What follows is a set of 7 point defects in crystals that contain lithium, with the maximum shift of a host atom, defect formation energy and outward shift of the neighbours of each worked out by calculation with r2SCAN in VASP 6.6.1.

```
crystal    crystal structure                                                       defect  max. shift of a host atom (Å)  defect formation energy (eV)  mean outward shift of neighbours (Å)
LiRuBi2O6                 R3                   Bi vacancy (site 1 of 2), cell of 29 atoms                            0.7                           4.8                                  0.24
LiHS                  Pmc2_1                    H vacancy (site 1 of 2), cell of 23 atoms                            0.1                           1.6                                  0.08
LiPd7                  Fm-3m                                 Li vacancy, cell of 31 atoms                            0.0                           0.9                                 -0.02
Li6BrClO2             P4/mmm                          Br-on-Cl antisite, cell of 40 atoms                            0.0                           0.5                                  0.02
Li2PtH4               I4/mmm                                  H vacancy, cell of 27 atoms                            0.1                           1.5                                 -0.01
Li3MgAl4               P-4m2  Mg-on-Al antisite (next to 4 Al and 8 Li), cell of 32 atoms                            0.0                           0.1                                  0.02
Li3TlTe3               Pm-3m                                 Te vacancy, cell of 27 atoms                            0.3                          -0.4                                  0.21
```

On the whole, crystals with a larger maximum shift of a host atom also have a larger outward shift of the neighbours, though the rule is not strict. The comparison of the H vacancy in Li2PtH4 with the Br-on-Cl antisite in Li6BrClO2 goes against the trend. With 0.1 Å to 0.0 Å, the H vacancy in Li2PtH4 has the larger maximum shift of a host atom, but with -0.01 Å to 0.02 Å, its outward shift of the neighbours is the smaller of the two. No crystal in the table has an outward shift of the neighbours above that of the Bi vacancy in LiRuBi2O6, which comes to 0.24 Å, and none falls below that of the Li vacancy in LiPd7, at -0.02 Å. These energies are for neutral defects, with atoms exchanged against the pure elements.